# Status of the effective electron mass, effective hole mass, volume per atom and band gap calculations for crystals of space group C2

I have now computed effective electron mass, effective hole mass, volume per atom and band gap for 7 crystals of space group C2 with r2SCAN, running VASP, and the results are collected in the following table.

| crystal | electron mass (mₑ) | hole mass (mₑ) | volume per atom (Å³) | band gap (eV) |
|---|---|---|---|---|
| Mg3ZnC4N8 | 0.74 | 2.054 | 13.6 | 4.3 |
| SiGe7Sn2C10 | 0.33 | 0.362 | 12.5 | 1.7 |
| Ga3InCd2S8 | 0.24 | 0.615 | 23.8 | 1.5 |
| Al2In3Sb5 | 0.05 | 0.113 | 32.7 | 0.8 |
| Mg2Ge2Sb3As | 0.08 | 0.132 | 29.6 | 0.7 |
| NaIn2CuTe2Se2 | 0.11 | 0.284 | 30.3 | 0.7 |
| AlIn3Sb2As2 | 0.04 | 0.084 | 30.1 | 0.5 |

I see a general tendency for a larger volume per atom to go with a smaller effective electron mass. I note an exception in Mg3ZnC4N8 compared with SiGe7Sn2C10: its volume per atom is larger (13.6 Å³ versus 12.5 Å³), while its effective electron mass is larger (0.74 mₑ versus 0.33 mₑ).

Of the crystals in the table, Al2In3Sb5 has the largest volume per atom (32.7 Å³) and SiGe7Sn2C10 the smallest volume per atom (12.5 Å³). For the 3 entries that contain antimony, I get a mean volume per atom of 30.8 Å³. The other crystals give a mean of 20.1 Å³.